Crystals of three elements: Young's modulus, elastic constant C13 and elastic constant C33

Calculations with GFN1-xTB in tblite 0.8.0 gave the Young's modulus, elastic constant C13 and elastic constant C33 of 13 crystals of three elements, which are listed in the table.

<table>
<tr><th>crystal</th><th>structure</th><th>Young's modulus (GPa)</th><th>C13 (GPa)</th><th>C33 (GPa)</th></tr>
<tr><td>Si4Ge3Sn5</td><td>P3m1</td><td>59.54</td><td>44</td><td>120</td></tr>
<tr><td>NbRu3O8</td><td>R-3</td><td>67.79</td><td>124</td><td>230</td></tr>
<tr><td>NbSi4C5</td><td>I-4m2</td><td>230.70</td><td>126</td><td>275</td></tr>
<tr><td>NaCdC12</td><td>P6/mmm</td><td>161.37</td><td>4</td><td>30</td></tr>
<tr><td>ZrWSe4</td><td>P-6m2</td><td>52.90</td><td>15</td><td>71</td></tr>
<tr><td>Al5In2P7</td><td>I-4m2</td><td>82.03</td><td>56</td><td>95</td></tr>
<tr><td>In4P3N</td><td>R3m</td><td>63.55</td><td>44</td><td>110</td></tr>
<tr><td>TaSi4Ge5</td><td>I-4m2</td><td>45.91</td><td>69</td><td>124</td></tr>
<tr><td>Ge4Sn5C</td><td>R3m</td><td>42.27</td><td>54</td><td>127</td></tr>
<tr><td>CuAg3Cl4</td><td>R-3m</td><td>35.15</td><td>69</td><td>93</td></tr>
<tr><td>Ti5C2N3</td><td>R-3m</td><td>299.10</td><td>165</td><td>410</td></tr>
<tr><td>ZrW3Se8</td><td>P-6m2</td><td>69.47</td><td>14</td><td>72</td></tr>
<tr><td>Si3Ge2Sn3</td><td>R3m</td><td>62.64</td><td>42</td><td>115</td></tr>
</table>

The elastic constant C33 was highest for Ti5C2N3 and lowest for NaCdC12, with values of 410 GPa and 30 GPa. In most pairs of crystals, the one with the higher elastic constant C13 also had the higher elastic constant C33. An example that did not follow was CuAg3Cl4 against Si4Ge3Sn5. The elastic constant C13 was 69 GPa for CuAg3Cl4 and 44 GPa for Si4Ge3Sn5, yet the elastic constant C33 of CuAg3Cl4 (93 GPa) was lower than that of Si4Ge3Sn5 (120 GPa). The 4 crystals that contain carbon averaged 210 GPa in elastic constant C33, while all other crystals averaged 114 GPa.